Table: density and effective hole mass of crystals of space group C2/m

This table collects calculated density and effective hole mass for 11 crystals of space group C2/m. The calculations used PBEsol and were carried out in VASP.

| crystal | density (g/cm³) | hole mass (mₑ) |
|---|---|---|
| Sc5B2N7 | 3.783 | 0.58 |
| Sc4GaInN6 | 5.555 | 0.54 |
| YGaInN3 | 7.093 | 0.66 |
| Pb7Bi4Se13 | 8.029 | 1.14 |
| Sc2AlGaN4 | 5.020 | 0.58 |
| Cd2As2O7 | 5.293 | 1.61 |
| Sr2SiCN4 | 3.187 | 1.20 |
| TaSN | 6.708 | 1.09 |
| Zn3Sb2S2Cl8 | 3.756 | 1.48 |
| Al2AgAuO4 | 7.970 | 0.47 |
| Ca5SeS4 | 2.944 | 0.49 |

Knowing the effective hole mass of a crystal here says little about its density. Pb7Bi4Se13 shows the highest density in the table (8.029 g/cm³). The lowest density belongs to Ca5SeS4 (2.944 g/cm³).